For this part of the report we calculated the band gaps of 13 crystals that contain oxygen using PBEsol in PySCF, and the results are collected in the table. The structures we used were relaxed beforehand with a different method, PBE. The mean atomic mass column is simply worked out from each formula.

```
crystal             mean atomic mass (u)  band gap (eV)
CO2 (P6_222)                       14.67            5.9
AlCuO2 (P3m1)                      30.63            0.0
ZnCr2O4 (spinel)                   33.34            1.0
GeO2 (P3_221)                      34.88            3.1
CuScO2 (P4/mmm)                    35.12            0.0
CaRuSO2 (P4/mmm)                   41.04            0.0
SnO2 (P4_2/nmc)                    50.24            0.6
SnO2 (P6_222)                      50.24            1.7
SnO2 (P3_221)                      50.24            1.8
Ba2TiMoO6 (P4/mmm)                 51.45            0.0
Ba2TiWO6 (P4/mmm)                  60.24            0.0
RbTaO3 (R3m)                       62.88            2.4
LaCuSeO (P4/nmm)                   74.36            1.4
```

In this table we could not see any clear relation between the band gap and the mean atomic mass.

Band gaps calculated with PBEsol are usually smaller than measured ones.